We start with 10 crystals that contain tin. Their effective hole mass and effective electron mass were calculated with PBEsol in FLEUR MaX-R8.1, and the table shows the results. Keep in mind that a different method, r2SCAN, was used to relax the crystal structures before these calculations were done. Do not mistake the mean atomic mass for a computed property, because it comes straight from the formula of each crystal.

```
crystal           structure  mean atomic mass (u)  hole mass (mₑ)  electron mass (mₑ)
CsSnBr3    cubic perovskite                 98.27            0.05                0.10
SiSn            zinc blende                 73.40            0.08                0.13
KSnP                 P6_3mc                 62.93            0.39                0.13
SrAlSnH                P3m1                 58.58            0.20                0.22
Si2SnPbO8              Cmmm                 42.51            1.43                0.22
HfSnO3     cubic perovskite                 69.04            0.38                0.24
ScTaSn2O6             Fm-3m                 55.93            0.38                0.25
LaTaSn2O6             Fm-3m                 65.33            0.43                0.26
SnSiO4                 Cmmm                 35.13            1.33                0.28
Si2GeSnO8              Cmmm                 31.29            1.31                0.31
```

The mean atomic mass runs against the effective electron mass here. In most pairs of crystals, the one with the larger effective electron mass has the lower mean atomic mass. One exception is worth pointing out: LaTaSn2O6 has a larger effective electron mass than Si2SnPbO8 (0.26 mₑ against 0.22 mₑ), but its mean atomic mass is higher, 65.33 u compared with 42.51 u. Of all the crystals in the table, Si2GeSnO8 has the largest effective electron mass, at 0.31 mₑ, and CsSnBr3 the smallest effective electron mass, at 0.10 mₑ. Taking the mean effective electron mass of the 6 crystals that contain oxygen gives 0.26 mₑ, and the same mean for all the others gives 0.15 mₑ.